## Point defects in crystals that contain sulfur: distance to the site's neighbours, substitution energy and change in volume per atom

This table records the distance to the site's neighbours, substitution energy and change in volume per atom obtained for 19 point defects in crystals that contain sulfur. All values were calculated with PET-MAD-S 1.6+D3(BJ) in UPET 0.3.1.

\begin{tabular}{lrrrrr}
\hline
crystal & crystal structure & defect & mean distance to neighbours (Å) & substitution energy (eV) & change in volume (\%) \\
\hline
HfSeS & P2\_1/m & Cl-doped, cell of 24 atoms & 2.692 & -0.478 & 0.0 \\
WMo3S8 & Pmm2 & Se-doped, cell of 24 atoms & 2.508 & 0.500 & 0.9 \\
Zr2Sn2Se5S3 & Cm & P-doped, cell of 24 atoms & 2.576 & 2.030 & -0.6 \\
Ga3InSe3S & P3m1 & Sn-doped, cell of 32 atoms & 2.619 & 0.950 & 0.2 \\
Mg3Zn3SeS5 & P3m1 & Li-doped, cell of 36 atoms & 2.426 & 0.265 & 0.0 \\
Al8Se7S & Cm & Pb-doped, cell of 32 atoms & 2.731 & 1.607 & 0.8 \\
W2TeS3 & P3m1 & As-doped, cell of 24 atoms & 2.551 & 1.554 & 0.4 \\
BiSBr & Pnma & Se-doped, cell of 24 atoms & 2.795 & 0.229 & 1.1 \\
TiS3 & P2\_1/m & Hf-doped, cell of 32 atoms & 2.590 & -0.892 & 1.4 \\
W3SeS5 & Cm & Mo-doped, cell of 27 atoms & 2.428 & -0.192 & -0.1 \\
In4TeSe2S & P3m1 & Sn-doped, cell of 32 atoms & 2.705 & 0.967 & 0.2 \\
ZrHfS4 & P2/m & As-doped, +2\% biaxial strain in the (100) plane, cell of 24 atoms & 2.640 & 2.737 & -0.6 \\
NbS3 & P-1 & Ta-doped, cell of 32 atoms & 2.545 & 0.131 & -0.1 \\
WS2 & P6\_3/mmc & Cl-doped, +3\% biaxial strain in the (0001) plane, cell of 24 atoms & 2.514 & 0.729 & 0.4 \\
GaIn3Se2S2 & P3m1 & Te-doped, cell of 32 atoms & 2.768 & 0.687 & 1.6 \\
Zr2TiSe4S2 & P3m1 & Nb-doped, cell of 36 atoms & 2.604 & 1.835 & -1.4 \\
WMoS4 & P-6m2 & Sb-doped, cell of 24 atoms & 2.540 & 5.125 & 3.3 \\
PtSnSe2S2 & Pm & Sb-doped, cell of 24 atoms & 2.713 & 0.818 & 0.0 \\
Mg2SO & P4/mmm & Cl-doped, +0.5\% biaxial strain in the (001) plane, cell of 32 atoms & 2.439 & 0.553 & 0.1 \\
\hline
\end{tabular}

No clear relation between distance to the site's neighbours and substitution energy was seen in this table. At 5.125 eV, Sb-doped WMoS4 showed the highest substitution energy of the table. Hf-doped TiS3 showed the lowest substitution energy, at -0.892 eV. A similar distance to the site's neighbours did not mean a similar substitution energy: Hf-doped TiS3 and Nb-doped Zr2TiSe4S2 had 2.590 Å and 2.604 Å, yet -0.892 eV and 1.835 eV. The 3 crystals that contain zirconium had a mean substitution energy of 2.201 eV, the others one of 0.785 eV. Defect energies were given for neutral defects, with atoms exchanged with the pure elements.